This entry gives the calculated minimum direct gap, effective hole mass and effective electron mass for 13 crystals that contain aluminium, obtained with LDA in FLEUR. The crystal structures come from an earlier relaxation with a different method, PBE. The formula of each crystal fixes its mean atomic mass, so this column is not a calculated result.

```json
[
  {"crystal": "BaZrAl2O6", "structure": "P4/mmm", "minimum direct gap (eV)": 2.06, "mean atomic mass (u)": 37.9, "hole mass (mₑ)": 1.90, "electron mass (mₑ)": 0.61},
  {"crystal": "ScAlN2", "structure": "P-4m2", "minimum direct gap (eV)": 2.80, "mean atomic mass (u)": 25.0, "hole mass (mₑ)": 1.78, "electron mass (mₑ)": 0.62},
  {"crystal": "LaLuAl2O6", "structure": "I-42m", "minimum direct gap (eV)": 3.79, "mean atomic mass (u)": 46.4, "hole mass (mₑ)": 1.09, "electron mass (mₑ)": 0.73},
  {"crystal": "LaScAl2O6", "structure": "Imm2", "minimum direct gap (eV)": 3.64, "mean atomic mass (u)": 33.4, "hole mass (mₑ)": 1.08, "electron mass (mₑ)": 1.67},
  {"crystal": "Li2ScAlO4", "structure": "P-3m1", "minimum direct gap (eV)": 3.38, "mean atomic mass (u)": 18.7, "hole mass (mₑ)": 1.06, "electron mass (mₑ)": 0.47},
  {"crystal": "LaLuAl2O6", "structure": "Imm2", "minimum direct gap (eV)": 4.38, "mean atomic mass (u)": 46.4, "hole mass (mₑ)": 0.99, "electron mass (mₑ)": 0.95},
  {"crystal": "ScAlAg2O4", "structure": "P-3m1", "minimum direct gap (eV)": 2.15, "mean atomic mass (u)": 44.0, "hole mass (mₑ)": 0.78, "electron mass (mₑ)": 0.47},
  {"crystal": "ScAlInN3", "structure": "Imm2", "minimum direct gap (eV)": 1.84, "mean atomic mass (u)": 38.1, "hole mass (mₑ)": 0.50, "electron mass (mₑ)": 0.52},
  {"crystal": "Sc2AlN3", "structure": "P-3m1", "minimum direct gap (eV)": 1.75, "mean atomic mass (u)": 26.5, "hole mass (mₑ)": 0.43, "electron mass (mₑ)": 0.30},
  {"crystal": "Al4SbAsP2", "structure": "Pmm2", "minimum direct gap (eV)": 0.65, "mean atomic mass (u)": 45.8, "hole mass (mₑ)": 0.37, "electron mass (mₑ)": 0.27},
  {"crystal": "Al3SbAs2", "structure": "P3m1", "minimum direct gap (eV)": 0.42, "mean atomic mass (u)": 58.8, "hole mass (mₑ)": 0.19, "electron mass (mₑ)": 0.08},
  {"crystal": "Al2SbAs", "structure": "P-4m2", "minimum direct gap (eV)": 0.58, "mean atomic mass (u)": 62.7, "hole mass (mₑ)": 0.16, "electron mass (mₑ)": 0.09},
  {"crystal": "GaAlAs2", "structure": "P-4m2", "minimum direct gap (eV)": 0.65, "mean atomic mass (u)": 61.6, "hole mass (mₑ)": 0.11, "electron mass (mₑ)": 0.05}
]
```

A larger effective hole mass generally goes along with a larger effective electron mass in this table, although the trend is not strict. Compared with LaScAl2O6, BaZrAl2O6 has a larger effective hole mass (1.90 mₑ against 1.08 mₑ) and still an effective electron mass that is smaller (0.61 mₑ against 1.67 mₑ). BaZrAl2O6 shows the largest effective hole mass in the table, at 1.90 mₑ, while GaAlAs2 shows the smallest effective hole mass, at 0.11 mₑ. The 4 crystals that contain arsenic have a mean effective hole mass of 0.21 mₑ, the others a mean of 1.07 mₑ. Compare LaScAl2O6 and Li2ScAlO4. Their effective hole masses almost agree, 1.08 mₑ against 1.06 mₑ, but their effective electron masses differ clearly, 1.67 mₑ against 0.47 mₑ.